The table below covers 14 crystals that contain arsenic. Its columns give the Poisson's ratio, volume per atom, transverse speed of sound and elastic constant C33. None of these values was measured. They come from PET-MAD-S 1.6 calculations in UPET 0.3.1.

```
crystal              Poisson's ratio  volume per atom (Å³)  transverse speed of sound (km/s)  C33 (GPa)
BaAgAs (P6_3/mmc)             0.2323                 27.78                             2.268      76.20
Ga2AsP (P3m1)                 0.2386                 21.48                             3.073     158.96
InBBiAs (R3m)                 0.2451                 24.56                             2.290     143.40
Al5As3P2 (R3m)                0.2534                 21.94                             3.646     146.27
Al3As2P (P3m1)                0.2539                 22.10                             3.581     144.97
Al2Ga2Sb3As (R3m)             0.2581                 27.51                             2.571     113.49
In3AsP2 (I4/mmm)              0.2602                 21.47                             2.580     150.29
ZrHf2AsC (R3m)                0.2810                 17.80                             2.515     240.15
Ga2In2SbAsP2 (P3m1)           0.2845                 25.66                             2.408     131.89
AlIn3SbAs3 (P3m1)             0.2973                 28.50                             2.219     112.89
AlIn2Sb2As (I-4m2)            0.2974                 30.89                             2.108      68.51
In5Sb3As2 (R3m)               0.3050                 32.25                             1.949      87.11
ZnCdAsI (R3m)                 0.3146                 30.89                             1.547      40.87
MgPbAsP (R3m)                 0.3199                 27.94                             1.965      84.44
```

The volume per atom spans a range from 17.80 Å³ for ZrHf2AsC to 32.25 Å³ for In5Sb3As2. Crystals with a higher elastic constant C33 tend to have a smaller volume per atom. AlIn3SbAs3 and BaAgAs break the pattern. AlIn3SbAs3 has the higher elastic constant C33, at 112.89 GPa against 76.20 GPa. Its volume per atom, 28.50 Å³, is larger than the 27.78 Å³ of BaAgAs. The 5 crystals that contain antimony have a mean volume per atom of 28.96 Å³. For the others the mean is 24.00 Å³. Calculations like these do not tell us whether all of these crystals can be made. Some exist only on paper.